For 6 crystals that contain ruthenium I calculated the net spin moment per atom, maximum zone-centre phonon frequency without LO shift and minimum optical phonon frequency with LDA, using the unnamed plane-wave code. The results are in the table below.

| crystal | structure | net moment per atom (μB) | max. phonon at Γ, no LO shift (cm⁻¹) | min. optical phonon at Γ (cm⁻¹) |
|---|---|---|---|---|
| EuRu4P12 | Im-3 | 0.4 | 436.7 | 88.3 |
| BaSrRu2O6 | Imm2 | 0.2 | 673.2 | -56.6 |
| MnRuGe | P6_3/mmc | 0.8 | 285.1 | -100.8 |
| La2CoRuO6 | Fm-3m | 0.4 | 674.5 | -202.7 |
| Gd2MnRuO6 | Fm-3m | 1.8 | 829.0 | -297.1 |
| Y2MnRuO6 | Fm-3m | 0.4 | 829.6 | -331.0 |

As a rule, the higher the minimum optical phonon frequency, the lower the maximum zone-centre phonon frequency without LO shift, although the trend is not strict. One case against the trend: for EuRu4P12 the minimum optical phonon frequency is 88.3 cm⁻¹ and the maximum zone-centre phonon frequency without LO shift is 436.7 cm⁻¹, for MnRuGe the minimum optical phonon frequency is -100.8 cm⁻¹ and the maximum zone-centre phonon frequency without LO shift is 285.1 cm⁻¹. The higher minimum optical phonon frequency here comes with the higher maximum zone-centre phonon frequency without LO shift. For the crystals that contain manganese, 3 in all, the minimum optical phonon frequency averages -243.0 cm⁻¹. For the remaining ones it averages -57.0 cm⁻¹. The table gives imaginary phonon frequencies with a minus sign. I take any such value to mean that the structure is not stable in this form. I can't tell from these calculations whether all of the crystals can be made. Some of them have so far only been described on paper.